Density and minimum direct gap of crystals of three elements from calculation

The following table gives density and minimum direct gap for 11 crystals of three elements. The values were obtained with PBEsol, as implemented in GPAW 26.7.0.

```
crystal	structure	density (g/cm³)	minimum direct gap (eV)
Si3Ge2Sn	P3m1	4.2	0.177
Sn2SeS	Pmn2_1	5.9	0.692
ZrSnS4	Pc	4.6	0.718
AlGa2As3	P-4m2	4.7	0.801
WBi2O6	Cmce	9.6	0.842
Ag2IBr	R3m	5.6	0.881
CuBSe2	I-42d	5.8	1.356
Na2PdH4	I4/mmm	2.9	2.125
HfPbO3	P4mm	10.1	2.560
Mg2SnO4	Imma	4.7	2.723
Li2IBr	R3m	3.2	3.929
```

No clear link between the density and the minimum direct gap is apparent in these data.